**Summary of computed net spin moments per atom for crystals of space group C2/c that contain oxygen**

For 10 crystals of space group C2/c that contain oxygen, the net spin moments per atom were calculated with r2SCAN using VASP. The results are given in the table below. Structural relaxation had been carried out beforehand with PBE+U, and those structures were used without change. The mean atomic mass in the table was obtained from the chemical formula and was not a result of the calculations.

| crystal | mean atomic mass (u) | net moment per atom (μB) |
|---|---|---|
| CoNiBi2O6 | 63.2 | 0.30 |
| Cs2Rb2Mn2O5 | 57.0 | 0.73 |
| Rb3FeSn2O7 | 50.9 | 0.39 |
| CrSbO2F2 | 40.6 | 0.00 |
| CrSnO2F2 | 40.1 | 0.00 |
| VNiAsO5 | 33.1 | 0.50 |
| K3NaMnO4 | 28.8 | 0.00 |
| MgCr4O7 | 28.7 | 1.00 |
| NiCuSi2O6 | 27.4 | 0.30 |
| V2PO5 | 26.6 | 0.62 |

The data gave no indication that the mean atomic mass and the net spin moment per atom were related. With 28.8 u and 28.7 u, K3NaMnO4 and MgCr4O7 hardly differed in mean atomic mass. Their net spin moment per atom, however, was 0.00 μB and 1.00 μB.